### Calculated density and minimum optical phonon frequency of crystals that contain iron

What follows are 10 crystals that contain iron with their density and minimum optical phonon frequency. Every value comes from our own HSE06 calculations in the unnamed code.

```
crystal	structure	density (g/cm³)	min. optical phonon at Γ (cm⁻¹)
V2FeW	Heusler	10.99	239.38
V2FeMo	Heusler	8.29	236.60
Fe2PtSi	F-43m	10.79	179.90
Ba2TaFeO6	Fm-3m	7.60	123.53
Fe3As	P6_3/mmc	7.68	97.32
BiFeO3	R3c	8.28	76.43
Nb2Fe3Mo	R-3m	9.28	73.15
FeSn	P6/mmm	7.50	66.96
FeSb	P6/mmm	7.45	41.07
La2InFeO6	R-3	6.92	16.27
```

The minimum optical phonon frequency ranges from 16.27 cm⁻¹ for La2InFeO6 up to 239.38 cm⁻¹ for V2FeW. The minimum optical phonon frequency and the density mostly rise together here, with a few crystals out of step.

Take Ba2TaFeO6 (minimum optical phonon frequency 123.53 cm⁻¹, density 7.60 g/cm³) and Nb2Fe3Mo (minimum optical phonon frequency 73.15 cm⁻¹, density 9.28 g/cm³). The first has the higher minimum optical phonon frequency, but its density is lower, which goes against the trend. V2FeW and V2FeMo have nearly the same minimum optical phonon frequency, 239.38 cm⁻¹ and 236.60 cm⁻¹, but clearly different values of the density, 10.99 g/cm³ and 8.29 g/cm³.